Crystals that contain oxygen: shear modulus, birefringence and refractive index

This table lists the shear modulus, birefringence and refractive index of 7 crystals that contain oxygen, calculated with r2SCAN in the unnamed plane-wave code.

```
crystal,structure,shear modulus (GPa),"birefringence, extraordinary less ordinary index",long-wavelength refractive index
Ca2ScBiO6,R-3,70,0.012,2.090
SrO,NiAs type,49,0.035,1.902
AlCuO2,P6_3/mmc,88,-0.359,2.292
BaSnO3,cubic perovskite,103,0.000,2.085
ScGaO3,R-3c,76,-0.135,2.127
KClO3,R3m,12,-0.118,1.539
SiO2,P4_12_12,42,-0.004,1.483
```

Of the crystals listed, BaSnO3 has the highest shear modulus (103 GPa) and KClO3 the lowest (12 GPa). A higher refractive index goes, for most of the crystals, with a higher shear modulus. One case that departs from this is ScGaO3, whose refractive index of 2.127 exceeds the 2.085 of BaSnO3, while its shear modulus of 76 GPa is lower than the 103 GPa of BaSnO3.